# Mean nearest-neighbour distance and band gap of films with (11-20) faces

The table lists the mean nearest-neighbour distance and band gap of 6 films with (11-20) faces, calculated with PBE in VASP 6.6.1.

```
crystal             crystal structure    film  mean nearest-neighbour distance (Å)  band gap (eV)
Hg(11-20)                      P6/mmm  14.0 Å                                3.273          0.000
GaAl3N4(11-20)                   R-3m   4.4 Å                                2.002          0.000
WN(11-20)                     WC type  10.0 Å                                2.155          0.000
Al3Ga2SbAs4(11-20)                R3m   4.1 Å                                2.447          1.680
Zn3Cd2TeS4(11-20)                 R3m   6.1 Å                                2.391          1.756
ZnS(11-20)                        R3m   7.7 Å                                2.292          2.537
```

The mean nearest-neighbour distance shows no clear dependence on the band gap in these data.